### Crystals of the WC type: calculated lattice parameter c, volume per atom and formation energy

The table lists the lattice parameter c, volume per atom and formation energy of 13 crystals of the WC type, which we calculate with PET-MAD-S 1.6 in UPET 0.3.1.

```
crystal  c (Å)  volume per atom (Å³)  formation energy (eV/atom)
HfS      3.435                17.067                      -1.710
HfN      2.912                11.758                      -1.551
SiC      2.577                 8.653                       1.071
TiRh     4.020                15.048                      -0.585
CuRu     4.337                12.803                       0.289
CuPt     4.302                13.691                      -0.160
MoC      2.802                10.392                      -0.195
ZnAl     4.633                15.500                       0.071
LiPb     4.612                23.292                      -0.271
MoP      3.196                14.421                      -0.695
ZrHf     5.124                23.042                      -0.005
PbC      3.216                17.010                       1.964
VC       2.700                 9.049                      -0.358
```

The lattice parameter c is largest for ZrHf, at 5.124 Å, and smallest for SiC, at 2.577 Å. In most cases, a larger volume per atom goes with a larger lattice parameter c. PbC and CuRu go against this tendency. The volume per atom of PbC is larger (17.010 Å³ against 12.803 Å³), yet its lattice parameter c is smaller (3.216 Å against 4.337 Å). The 4 crystals that contain carbon have a mean lattice parameter c of 2.824 Å, the others one of 4.063 Å.